### Elemental crystals: calculated transverse speed of sound and elastic constant C44

This table collects calculated transverse speed of sound and elastic constant C44 for 11 elemental crystals, obtained with PBE in the unnamed code.

| crystal | structure | transverse speed of sound (km/s) | C44 (GPa) |
|---|---|---|---|
| Ba | bcc | 1.27 | 10.40 |
| Al | fcc | 3.41 | 34.99 |
| Sn | diamond | 1.96 | 25.99 |
| Si | P6_3/mmc | 5.19 | 48.74 |
| Fe | bcc | 3.28 | 106.04 |
| Ta | bcc | 2.04 | 77.58 |
| Ge | diamond | 2.93 | 51.88 |
| C | P6_3/mmc | 12.24 | 458.61 |
| C | diamond | 12.16 | 557.53 |
| Pd | hcp | 1.75 | 26.96 |
| Rh | Fd-3m | 2.62 | 91.22 |

Of all entries, C (P6_3/mmc) has the highest transverse speed of sound, 12.24 km/s, and Ba the lowest, 1.27 km/s. As a tendency, the elastic constant C44 grows with the transverse speed of sound across these crystals. Against this tendency, Al combines a higher transverse speed of sound than Ta (3.41 km/s against 2.04 km/s) with an elastic constant C44 that is lower (34.99 GPa against 77.58 GPa).